Results for crystals that contain arsenic: effective hole mass, effective electron mass and minimum direct gap

I computed the effective hole mass, effective electron mass and minimum direct gap for 9 crystals that contain arsenic with GLLB-SC, using GPAW, and collect the results in the following table. I did not relax the structures again, as this had been done beforehand with PBE.

| crystal | structure | hole mass (mₑ) | electron mass (mₑ) | minimum direct gap (eV) |
|---|---|---|---|---|
| ZnSnAsP | Cc | 0.1 | 0.041 | 0.6 |
| NbTl6AsSe8 | P-43m | 1.2 | 0.454 | 2.0 |
| Li2TaAsO6 | R3 | 2.9 | 0.698 | 5.1 |
| BaSrMg4As4 | P-3m1 | 0.3 | 0.503 | 2.8 |
| AlIn2As3 | I-4m2 | 0.1 | 0.039 | 0.7 |
| MgSiAs2 | Pna2_1 | 0.3 | 0.411 | 2.7 |
| Al3InAs4 | P-43m | 0.2 | 0.137 | 2.1 |
| MgHfAs2 | I-42d | 1.5 | 0.798 | 2.7 |
| Al6SbAs5 | P3m1 | 0.3 | 0.340 | 1.5 |

I find the largest effective electron mass for MgHfAs2 (0.798 mₑ) and the smallest for AlIn2As3 (0.039 mₑ). Crystals with a larger effective hole mass mostly have a larger effective electron mass as well. One counterexample is NbTl6AsSe8 compared with BaSrMg4As4. Its effective hole mass is larger (1.2 mₑ versus 0.3 mₑ), while its effective electron mass is smaller (0.454 mₑ versus 0.503 mₑ). The mean effective electron mass is 0.172 mₑ among the 3 crystals that contain aluminium and 0.484 mₑ among the others. A calculation of this type does not tell me whether a crystal can be made, and some of those listed exist only on paper.